Below are the net spin moment per atom and surface energy of 11 films that contain cobalt. All values come from PBEsol calculations run in Quantum ESPRESSO.

| crystal | crystal structure | film | net moment per atom (μB) | surface energy (J/m²) |
|---|---|---|---|---|
| Fe3Co2(010) | Fmmm | 5.9 Å | 2.3 | 2.687 |
| Co2Cu(11-20) | CdI2 type | 4.9 Å | 1.2 | 2.566 |
| MnCoAs(100) | P4/nmm | 9.0 Å | 1.1 | 1.828 |
| FeCo2WP2(100) | Pmn2_1 | 3.6 Å | 0.4 | 2.517 |
| SrCo2P2(101) | I4/mmm | 3.5 Å | 0.3 | 1.404 |
| CoAg2Sn(110) | F-43m | 6.7 Å | 0.3 | 0.991 |
| CoCu5(001) | P2/m | 6.2 Å | 0.2 | 1.727 |
| CdCoIrSi(110) | P4mm | 8.0 Å | 0.2 | 1.856 |
| Co5Si3Ge2(101) | P4/mmm | 10.8 Å | 0.1 | 1.522 |
| BaCo2As2(101) | I4/mmm | 11.1 Å | 0.0 | 1.060 |
| CdCoAs(100) | P4/nmm | 8.0 Å | 0.0 | 0.706 |

The net spin moment per atom mostly increases along with the surface energy, with some exceptions. Compare Co5Si3Ge2(101) and CoAg2Sn(110): the surface energy is 1.522 J/m² for Co5Si3Ge2(101) and 0.991 J/m² for CoAg2Sn(110), so Co5Si3Ge2(101) has the higher surface energy. Its net spin moment per atom is nevertheless smaller, at 0.1 μB against 0.3 μB.